Point defects in crystals that contain zinc, maximum shift of a host atom, defect formation energy and outward shift of the neighbours

Listed below are maximum shift of a host atom, defect formation energy and outward shift of the neighbours of 13 point defects in crystals that contain zinc. All values were calculated with PBE using VASP.

| crystal | crystal structure | defect | max. shift of a host atom (Å) | defect formation energy (eV) | mean outward shift of neighbours (Å) |
|---|---|---|---|---|---|
| MgZn3Te4 | P-43m | Zn-on-Mg antisite, cell of 32 atoms | 0.1 | 0.7 | -0.10 |
| Zn2Ni3O8 | P6_3mc | Ni-on-Zn antisite (6-fold site), cell of 26 atoms | 0.1 | 0.6 | -0.08 |
| Zn5TeC2 | P-62m | Zn vacancy (site 2 of 2), −2% biaxial strain in the (0001) plane, cell of 23 atoms | 0.3 | 1.8 | 0.04 |
| Mg2Zn2CdO5 | R3m | Cd-on-Mg antisite (site 2 of 2), cell of 30 atoms | 0.2 | 3.4 | 0.20 |
| Zn4Te2SeS | P3m1 | S-on-Te antisite (site 2 of 2), cell of 32 atoms | 0.2 | -0.6 | -0.20 |
| Mg3ZnF8 | Pmmm | Mg vacancy (site 3 of 3), cell of 35 atoms | 0.2 | 12.0 | 0.17 |
| MgZn5O6 | P3m1 | O vacancy (site 4 of 6), cell of 35 atoms | 0.3 | 3.7 | -0.19 |
| La2TiZnO6 | R-3 | La vacancy, cell of 29 atoms | 0.3 | 11.7 | 0.26 |
| ZnCdO2 | P3m1 | O vacancy (next to 1 Cd and 3 Zn), cell of 35 atoms | 0.4 | 3.1 | 0.04 |
| MgZn2O3 | P3m1 | Zn vacancy (site 2 of 4), cell of 35 atoms | 0.3 | 5.4 | 0.30 |
| Mg6ZnCdO8 | P4/mmm | Mg vacancy (site 3 of 3), cell of 31 atoms | 0.2 | 7.0 | 0.15 |
| TiZn2O4 | P4_122 | Ti vacancy, cell of 27 atoms | 0.4 | 13.2 | 0.28 |
| ZnCd2TeSeS | Pmm2 | Zn-on-Cd antisite (site 1 of 4), cell of 24 atoms | 0.2 | -0.1 | -0.16 |

Outward shift of the neighbours ranges from -0.20 Å for the S-on-Te antisite in Zn4Te2SeS to 0.30 Å for the Zn vacancy in MgZn2O3. Where the defect formation energy is higher, the outward shift of the neighbours is mostly larger too. The Mg vacancy in Mg3ZnF8 and the Zn vacancy in MgZn2O3 go against this tendency. The defect formation energy of the Mg vacancy in Mg3ZnF8 is 12.0 eV and that of the Zn vacancy in MgZn2O3 is 5.4 eV, but the outward shift of the neighbours of the Mg vacancy in Mg3ZnF8, 0.17 Å, is smaller than that of the Zn vacancy in MgZn2O3, 0.30 Å. Averaged over the 4 crystals that contain tellurium, the outward shift of the neighbours is -0.11 Å, against 0.13 Å for the rest. The defects carry no charge, and their energies assume exchange of atoms with the pure elements.